### Maximum atomic spin moments of crystals of space group R3m

Using PBEsol in FLEUR MaX-R8.1, we calculated the maximum atomic spin moments of 9 crystals of space group R3m, and the results are listed below. Before these calculations, the crystal structures were relaxed with PBE. The column for mean atomic mass is taken from the formula of each crystal, not from the calculations.

```json
[
  {"crystal": "FeNiPt2", "mean atomic mass (u)": 126.2, "max. spin moment of an atom (μB)": 2.9},
  {"crystal": "CrAgTe2", "mean atomic mass (u)": 103.8, "max. spin moment of an atom (μB)": 3.0},
  {"crystal": "FeCoNiPt", "mean atomic mass (u)": 92.1, "max. spin moment of an atom (μB)": 2.8},
  {"crystal": "Fe2Co2Ni2PdPt", "mean atomic mass (u)": 81.1, "max. spin moment of an atom (μB)": 2.8},
  {"crystal": "CrAgSe2", "mean atomic mass (u)": 79.5, "max. spin moment of an atom (μB)": 2.9},
  {"crystal": "FeCoNiPd", "mean atomic mass (u)": 70.0, "max. spin moment of an atom (μB)": 2.8},
  {"crystal": "LiFe3Co3Ge4", "mean atomic mass (u)": 58.3, "max. spin moment of an atom (μB)": 1.9},
  {"crystal": "FeCo2Ni", "mean atomic mass (u)": 58.1, "max. spin moment of an atom (μB)": 2.4},
  {"crystal": "LiFe3Co3Si2Ge2", "mean atomic mass (u)": 50.2, "max. spin moment of an atom (μB)": 1.8}
]
```

There is a general tendency for the maximum atomic spin moment to be larger in crystals whose mean atomic mass is higher. Exceptions exist. Take FeCoNiPt: its mean atomic mass, 92.1 u, is higher than that of CrAgSe2, 79.5 u. Yet its maximum atomic spin moment, 2.8 μB, is smaller than that of CrAgSe2, 2.9 μB. On average, the maximum atomic spin moment is 2.4 μB for the 6 crystals that contain cobalt, and 2.9 μB for the others.